## Calculated density of states near the Fermi level and work function for films that contain vanadium

For 7 films that contain vanadium, the density of states near the Fermi level and work function were calculated with r2SCAN, using the unnamed plane-wave code, and are collected in the following table. All structures used here had first been relaxed with PBEsol.

\begin{tabular}{lrrrr}
\hline
crystal & crystal structure & film & DOS within 0.2 eV of the Fermi level (states/eV per atom) & work function (eV) \\
\hline
Nb5V2(100) & C2/m & 4.6 Å & 0.979 & 3.719 \\
Nb2VSi6(001) & C222 & 13.0 Å & 0.649 & 3.830 \\
Ta2V3CN4(110) & I4/mmm & 6.3 Å & 0.619 & 3.200 \\
VMoN2(11-20) & P-6m2 & 6.9 Å & 0.543 & 3.783 \\
HfVSe4(001) & P2\_1/c & 11.9 Å & 0.384 & 5.377 \\
VO2(100) & P4\_2/mnm & 9.1 Å & 0.323 & 5.956 \\
VReSi4(100) & C2/m & 19.1 Å & 0.293 & 4.562 \\
\hline
\end{tabular}

The density of states near the Fermi level ranges from 0.293 states/eV per atom for VReSi4(100) to 0.979 states/eV per atom for Nb5V2(100). A tendency can be seen for the work function to be smaller where the density of states near the Fermi level is higher. This does not hold for Nb5V2(100) and Ta2V3CN4(110). The density of states near the Fermi level of Nb5V2(100) is higher (0.979 states/eV per atom against 0.619 states/eV per atom), but its work function is larger, at 3.719 eV against 3.200 eV.